We report the outward shift of the neighbours, maximum atomic spin moment and defect formation energy of 12 point defects in crystals that contain sulfur. Every value results from a calculation with rVV10 in the unnamed code.

| crystal | crystal structure | defect | mean outward shift of neighbours (Å) | max. spin moment of an atom (μB) | defect formation energy (eV) |
|---|---|---|---|---|---|
| W4MoS10 | Cm | Mo-on-S antisite (site 2 of 10), cell of 30 atoms | 0.0 | 1.502 | 5.0 |
| VMoTe3S | P3m1 | S-on-Mo antisite, cell of 24 atoms | 0.1 | 0.876 | 3.8 |
| W4Te5S3 | P3m1 | S vacancy (site 2 of 3), cell of 47 atoms | −0.1 | 0.019 | 3.8 |
| Al3Ga5Se4S4 | P3m1 | Ga-on-S antisite (site 2 of 4), cell of 48 atoms | 0.1 | 0.143 | 3.1 |
| CrSBr | Pmmn | Cr vacancy, cell of 35 atoms | 0.1 | 2.679 | 3.0 |
| CrPS4 | C2/m | P-on-Cr antisite, cell of 36 atoms | 0.1 | 2.598 | 2.3 |
| P2S7 | P-1 | P vacancy (site 1 of 2), cell of 35 atoms | −0.4 | 0.292 | 1.8 |
| NiPS3 | C2/m | Ni vacancy, cell of 29 atoms | 0.1 | 1.151 | 1.2 |
| MnSbS3 | R-3 | S-on-Sb antisite, cell of 30 atoms | −0.2 | 2.549 | 1.1 |
| VPtSnS6 | Cm | S vacancy (next to 2 Sn and 1 V), cell of 26 atoms | 0.2 | 1.616 | 1.0 |
| GaNiS2Br2 | Pmm2 | S vacancy (site 2 of 2), cell of 23 atoms | 0.2 | 0.467 | 0.9 |
| NbVMo2S8 | P-6m2 | Nb-on-Mo antisite, cell of 36 atoms | 0.0 | 0.768 | −0.5 |

The Cr vacancy in CrSBr has the largest maximum atomic spin moment in the table (2.679 μB), and the S vacancy in W4Te5S3 has the smallest maximum atomic spin moment (0.019 μB). Across the table, the outward shift of the neighbours gives no clear indication of the maximum atomic spin moment. The defects carry no charge, and we compute their energies with the pure elements as the reservoir for exchanged atoms.